**Crystals that contain thallium, with volume per atom and density**

We calculated the volume per atom and density of 8 crystals that contain thallium with PBE, using the unnamed code. The table collects the results. Mean atomic mass is given for reference. It is determined by the formula, not computed.

| crystal | structure | volume per atom (Å³) | mean atomic mass (u) | density (g/cm³) |
|---|---|---|---|---|
| Rb2NbTlF6 | Fm-3m | 21.96 | 58 | 4.4 |
| MgTlSe | P4/mmm | 29.40 | 103 | 5.8 |
| MgTl2Se2 | P4/mmm | 32.33 | 118 | 6.1 |
| TlH5 | P6/mmm | 9.41 | 35 | 6.2 |
| BaTlN | Amm2 | 31.93 | 119 | 6.2 |
| TlSnH3 | F-43m | 16.30 | 65 | 6.6 |
| Be3Tl | P6/mmm | 14.26 | 58 | 6.7 |
| TlRu2 | fluorite | 19.74 | 136 | 11.4 |

Crystals with a higher mean atomic mass mostly have a larger volume per atom too. MgTlSe and TlRu2 are one counterexample. The mean atomic mass of TlRu2 (136 u) is higher than that of MgTlSe (103 u), but the volume per atom of TlRu2 (19.74 Å³) is smaller than that of MgTlSe (29.40 Å³). The volume per atom ranges from 9.41 Å³ for TlH5 up to 32.33 Å³ for MgTl2Se2.